Calculations with PBEsol, carried out in the unnamed code, provide the maximum zone-centre phonon frequency without LO shift, minimum optical phonon frequency, mean nearest-neighbour distance and Fermi velocity of the 8 crystals that contain gallium listed below.

| crystal | structure | max. phonon at Γ, no LO shift (cm⁻¹) | min. optical phonon at Γ (cm⁻¹) | mean nearest-neighbour distance (Å) | mean Fermi velocity (×10⁵ m/s) |
|---|---|---|---|---|---|
| La2GaIn | P4/mmm | 119.77 | 76.28 | 3.262 | 3.200 |
| ZrAlGa2 | Heusler | 188.04 | 114.50 | 2.838 | 4.606 |
| GaAgSn | R3m | 163.22 | 50.29 | 2.783 | 10.172 |
| NbGa2Ru | I-4m2 | 243.04 | 100.49 | 2.737 | 3.922 |
| AlGaRu2 | P4/mmm | 326.01 | 146.05 | 2.582 | 4.546 |
| GaInSbP | P3m1 | 303.71 | 34.49 | 2.550 | 3.554 |
| GaCu2 | I4/mmm | 198.71 | 168.90 | 2.529 | 10.620 |
| TaGaN2 | P3m1 | 608.80 | 98.06 | 1.980 | 3.936 |

The highest maximum zone-centre phonon frequency without LO shift in the table belongs to TaGaN2 (608.80 cm⁻¹). The lowest belongs to La2GaIn (119.77 cm⁻¹). As a rule, though not without exceptions, the crystals with the higher maximum zone-centre phonon frequency without LO shift are those with the smaller mean nearest-neighbour distance. One exception is AlGaRu2, compared with GaCu2. Although the maximum zone-centre phonon frequency without LO shift of AlGaRu2 is higher (326.01 cm⁻¹ against 198.71 cm⁻¹), its mean nearest-neighbour distance (2.582 Å) is larger than that of GaCu2 (2.529 Å).